The following values of the band gap and mean nearest-neighbour distance refer to 6 films that contain indium and were obtained from PBE+D3(BJ) calculations performed with SIESTA.

```
crystal          crystal structure   film  band gap (eV)  mean nearest-neighbour distance (Å)
InP(110)               zinc blende  8.3 Å          1.375                               2.5581
In2AsP(11-20)                  R3m  6.4 Å          0.608                               2.5943
GaInO3(10-11)                  R-3  8.6 Å          0.956                               1.9549
In2CuPS2(100)                I-4m2  8.0 Å          0.308                               2.4166
GaInSb2(11-20)                P3m1  6.7 Å          0.612                               2.7296
AlInBiSb(11-20)                R3m  4.6 Å          1.038                               2.7390
```

Among the crystals listed, AlInBiSb(11-20) has the largest mean nearest-neighbour distance, at 2.7390 Å, and GaInO3(10-11) the smallest, at 1.9549 Å. Comparing the band gap with the mean nearest-neighbour distance across the table reveals no evident trend.